**Calculated density of states near the Fermi level and work function for sheets that contain rhenium**

r2SCAN calculations in GPAW 26.7.0 gave the density of states near the Fermi level and work function listed here for 6 sheets that contain rhenium. These calculations used structures relaxed previously with PBEsol.

```
crystal	DOS within 0.2 eV of the Fermi level (states/eV per atom)	work function (eV)
ReWTe4	0.300	4.433
Re3Se2S4	0.318	4.317
ReMoTe4	0.326	4.477
ZrRe2O8	0.417	5.279
ReMoS4	0.467	4.614
ReSnS4	0.574	5.734
```

Where the density of states near the Fermi level was higher, the work function was mostly larger too. Against this tendency, Re3Se2S4 had a higher density of states near the Fermi level than ReWTe4 (0.318 states/eV per atom and 0.300 states/eV per atom) but a smaller work function (4.317 eV and 4.433 eV). Of the crystals listed, ReSnS4 had the highest density of states near the Fermi level, 0.574 states/eV per atom, and ReWTe4 the lowest density of states near the Fermi level, 0.300 states/eV per atom.